The table lists the mean nearest-neighbour distance, minimum direct gap and ionisation energy of 9 films that contain zinc, calculated with PBEsol in the unnamed plane-wave code.

```
crystal,crystal structure,film,mean nearest-neighbour distance (Å),minimum direct gap (eV),ionisation energy (eV)
ZnCd3HgTe5(010),Cm,9.1 Å,2.70,1.281,5.2
MgZn2N2(10-11),P-3m1,5.1 Å,2.07,0.289,3.8
Mg2Zn2Se3O(11-20),–,"8 Å, O at the surface",2.18,1.704,5.4
TaZn2N3(100),Cmc2_1,4.9 Å,1.91,2.401,5.6
MgZn4SeS4(11-20),R3m,7.7 Å,2.29,2.422,6.0
Zn5Te4Se(11-20),R3m,6.4 Å,2.53,1.810,5.3
Zn3Hg3Te2Se4(100),–,"11 Å, Te at the surface",2.50,0.469,4.9
Zn2BeSe2S(11-20),P3m1,7.6 Å,2.23,2.501,5.9
MgZnO2(11-20),R3m,6.5 Å,1.90,1.934,5.5
```

Among the listed crystals, ionisation energy is highest for MgZn4SeS4(11-20) (6.0 eV) and lowest for MgZn2N2(10-11) (3.8 eV). A higher ionisation energy is mostly accompanied by a larger minimum direct gap. Compared with Zn5Te4Se(11-20), Mg2Zn2Se3O(11-20) has a higher ionisation energy (5.4 eV against 5.3 eV), while its minimum direct gap is smaller (1.704 eV against 1.810 eV).